Calculated mean nearest-neighbour distance and lattice parameter c of crystals of the WC type

For each of 9 crystals of the WC type, the mean nearest-neighbour distance and lattice parameter c were calculated with rSCAN using GPAW 26.7.0 and are given in the table below.

```
crystal  mean nearest-neighbour distance (Å)  c (Å)
SnSb                                  3.3359  5.649
LuHf                                  3.2374  5.213
NbAl                                  2.8682  4.636
TiAl                                  2.8430  4.621
AlW                                   2.7565  4.438
IrRu                                  2.6739  4.332
TaAs                                  2.6167  3.451
WP                                    2.4566  3.193
NbN                                   2.2230  2.866
```

The mean nearest-neighbour distance is largest for SnSb, at 3.3359 Å, and smallest for NbN, at 2.2230 Å. Without exception, the order of the crystals by lattice parameter c matches their order by mean nearest-neighbour distance.